This table holds the calculated band gap and mean nearest-neighbour distance of 14 films that contain tellurium. The calculations were done in VASP 6.6.1 at the PBEsol level.

| crystal | crystal structure | film | band gap (eV) | mean nearest-neighbour distance (Å) |
|---|---|---|---|---|
| PdTeSe(11-20) | P3m1 | 3.9 Å | 0.150 | 2.52 |
| AlCuTe2(11-20) | P3m1 | 8.5 Å | 0.952 | 2.57 |
| HgCdTe2(11-20) | P3m1 | 9.2 Å | 1.168 | 2.77 |
| Sb2Te3(010) | Immm | 6.3 Å | 0.000 | 2.85 |
| Mg4TeSeS2(11-20) | P3m1 | 10.5 Å | 2.264 | 2.46 |
| Zn2HgTe2Se(100) | Imm2 | 8.6 Å | 1.125 | 2.54 |
| Mg4HgTe5(100) | I-4 | 5.1 Å | 1.921 | 2.71 |
| Pb4Te3S(100) | C2/m | 14.5 Å | 0.981 | 2.95 |
| In2TeC(11-20) | R3m | 3.9 Å | 1.109 | 2.29 |
| NiTe2(10-10) | CdI2 type | 9.9 Å | 0.000 | 2.50 |
| Pt2Te3Se(10-10) | – | 14 Å, Se at the surface | 0.000 | 2.62 |
| MgHg2Te3(100) | I-4m2 | 4.6 Å | 1.478 | 2.74 |
| Pb3TeSeS(110) | I4mm | 9.3 Å | 0.656 | 2.88 |
| Zn5TeSeS3(010) | Imm2 | 5.9 Å | 1.355 | 2.34 |

The mean nearest-neighbour distance is largest for Pb4Te3S(100) (2.95 Å) and smallest for In2TeC(11-20) (2.29 Å). Knowing the band gap of a crystal here does not tell you much about its mean nearest-neighbour distance.